# The maximum atomic spin moment and density of states near the Fermi level of crystals that contain oxygen

This table covers 14 crystals that contain oxygen. The maximum atomic spin moment and density of states near the Fermi level shown for each were computed with PBE, and the runs were done in VASP 6.6.1. The structures used here come from an earlier relaxation with PBEsol.

```
crystal	structure	max. spin moment of an atom (μB)	DOS within 0.2 eV of the Fermi level (states/eV per atom)
VFeO3	R32	3.466	0.86
TiFe2BiO6	R3	3.557	0.74
LiFeO2	R-3m	0.948	0.65
TiNbO4	I-4m2	0.416	0.56
LaVO3	Imma	1.736	0.55
VO2	rutile	1.029	0.48
Mn3CuO4	R-3m	4.080	0.48
SrCdRuO4	I4mm	0.158	0.46
La2NiO4	I4/mmm	0.624	0.41
ZrRuPb2O6	P4/mmm	1.141	0.32
Sr2ZrRuO6	C2/m	1.410	0.26
CrO2	P4_2/mnm	2.105	0.24
La2TiNiO6	P4/mmm	0.372	0.18
TaCrO4	Cmmm	2.786	0.09
```

In this table there is no clear relation between the density of states near the Fermi level and the maximum atomic spin moment. If we split the table, the 3 crystals that contain iron come to a mean density of states near the Fermi level of 0.75 states/eV per atom, compared with 0.37 states/eV per atom for the remaining ones. In this table, VFeO3 has the highest density of states near the Fermi level, at 0.86 states/eV per atom, and TaCrO4 the lowest, at 0.09 states/eV per atom.